Density and volume per atom of crystals that contain strontium

Using SevenNet with SevenNet-l3i5, we computed the density and volume per atom of 12 crystals that contain strontium, and the table reports the results. The mean atomic mass in the table is not a result of the calculations but follows directly from the formula.

| crystal | mean atomic mass (u) | density (g/cm³) | volume per atom (Å³) |
|---|---|---|---|
| SrCaTi2O6 (P4mm) | 31.94 | 4.3 | 12.2 |
| SrCa3Sc2Ru2O12 (R3) | 34.59 | 4.6 | 12.6 |
| SrCaZrTiO6 (F-43m) | 36.28 | 4.5 | 13.2 |
| BaSrTi2O6 (Amm2) | 41.67 | 5.3 | 12.9 |
| Sr2CaSn3O9 (P4/mmm) | 47.70 | 5.8 | 13.7 |
| Sr2MgReO6 (Fm-3m) | 48.17 | 6.3 | 12.7 |
| SrCaZrHfO6 (F-43m) | 49.34 | 5.7 | 14.3 |
| Ba2SrZr3O9 (Amm2) | 52.00 | 5.7 | 15.2 |
| BaSrCu4O4 (I-4m2) | 54.31 | 5.6 | 16.1 |
| BaSrZrHfO6 (P4mm) | 59.07 | 6.6 | 14.8 |
| SrCuP (P6_3/mmc) | 60.71 | 4.8 | 21.0 |
| SrHfO3 (R-3) | 62.82 | 6.9 | 15.1 |

Of all entries, SrCuP shows the largest volume per atom and SrCaTi2O6 the smallest, at 21.0 Å³ and 12.2 Å³ respectively. Crystals with a larger volume per atom tend to have a higher mean atomic mass as well, although the trend is not strict. Compared with Sr2MgReO6, SrCaZrTiO6 has a larger volume per atom (13.2 Å³ versus 12.7 Å³) but a mean atomic mass that is lower (36.28 u versus 48.17 u), contrary to the general tendency. A mean volume per atom of 12.8 Å³ is found for the 3 crystals that contain titanium, compared with 15.1 Å³ for the rest.